## Computed band gap and formation energy for crystals of space group Imm2 that contain scandium

The values in the table below are the band gap and formation energy of 11 crystals of space group Imm2 that contain scandium, calculated with PBEsol using GPAW 26.7.0. The mean atomic mass is listed only for reference, since it follows from the formula rather than from the calculations.

| crystal | band gap (eV) | formation energy (eV/atom) | mean atomic mass (u) |
|---|---|---|---|
| ScNbFe2Mo2 | 0.000 | -0.064 | 73.6 |
| CaSc2TiO6 | 2.798 | -3.289 | 27.4 |
| MgSc3 | 0.000 | 0.021 | 39.8 |
| SrSc2TiO6 | 2.764 | -3.271 | 32.1 |
| Sc2GeTe2SeS | 0.000 | -1.011 | 75.5 |
| Sc4Cu4Se7S | 1.147 | -0.970 | 63.7 |
| BaSc2TiO6 | 2.725 | -3.228 | 37.1 |
| Sc2GeSeS3 | 0.172 | -1.358 | 48.2 |
| Sc2Sb2Te4SeS | 0.000 | -0.465 | 95.5 |
| ScAlInN3 | 1.873 | -0.952 | 38.1 |
| Mg3Sc | 0.000 | 0.021 | 29.5 |

With each step down the group for the one element that changes, the band gap decreases, as the series CaSc2TiO6 2.798 eV, SrSc2TiO6 2.764 eV, BaSc2TiO6 2.725 eV shows. The band gap tends to move opposite to the formation energy, in the sense that crystals whose formation energy is higher mostly have a smaller band gap. ScAlInN3 and Sc2GeTe2SeS go against the trend. With a formation energy of -0.952 eV/atom, ScAlInN3 lies above Sc2GeTe2SeS at -1.011 eV/atom, while its band gap is larger, at 1.873 eV against 0.000 eV. If you separate out the 3 crystals that contain oxygen, their mean band gap is 2.762 eV, against 0.399 eV for the remaining ones.